Exercise: formation energy, density, volume per atom and density of states near the Fermi level for a set of crystals that contain silver

The table below lists the formation energy, density, volume per atom and density of states near the Fermi level of 6 crystals that contain silver, all calculated with PBEsol+D3(BJ) in GPAW 26.7.0.

```
crystal  structure  formation energy (eV/atom)  density (g/cm³)  volume per atom (Å³)  DOS within 0.2 eV of the Fermi level (states/eV per atom)
SrAgO2      P4/mmm                       −1.61              6.7                  14.1                                                       0.15
CdAg2Au      P-3m1                       −0.05             13.0                  16.7                                                       0.27
InAg2Au      P-3m1                        0.00             12.6                  17.4                                                       0.29
Ag2AuSn      P-3m1                        0.02             12.3                  18.0                                                       0.29
Ag3IO        Pm-3m                       −0.09              8.6                  18.1                                                       0.26
Ag2AuSb      P-3m1                        0.09             12.1                  18.4                                                       0.32
```

Looking down the density of states near the Fermi level column, the values run from 0.15 states/eV per atom for SrAgO2 up to 0.32 states/eV per atom for Ag2AuSb. Crystals with a higher density of states near the Fermi level tend, on the whole, to have a higher formation energy as well.